This entry records the formation energy, volume per atom and minimum direct gap of 8 crystals that contain selenium. The values came from SCAN+rVV10 calculations run in VASP.

| crystal | structure | formation energy (eV/atom) | volume per atom (Å³) | minimum direct gap (eV) |
|---|---|---|---|---|
| ScSiSe3 | P-31m | -1.186 | 24.539 | 1.4 |
| MgCd2SeS2 | Imm2 | -1.023 | 25.163 | 2.0 |
| Cd2TeSe | I-42d | -0.547 | 31.267 | 0.9 |
| Li2MgSiSe3S | Cm | -1.176 | 22.091 | 3.0 |
| MgCu2SiSe3S | Cm | -0.669 | 20.699 | 1.5 |
| CdSe | NiAs type | -0.550 | 22.988 | 0.5 |
| ZrSn3Se8 | P-3m1 | -0.598 | 26.427 | 0.5 |
| MgAu2SiSe3S | Cm | -0.470 | 22.863 | 0.8 |

The table showed a tendency for the formation energy to be lower in crystals whose minimum direct gap was larger. One case ran the other way: MgCd2SeS2, with the larger minimum direct gap (2.0 eV against 1.4 eV for ScSiSe3), had a formation energy of -1.023 eV/atom, higher than the -1.186 eV/atom of ScSiSe3. For the 4 crystals that contain sulfur, the mean minimum direct gap came to 1.8 eV. For the remaining crystals it came to 0.8 eV.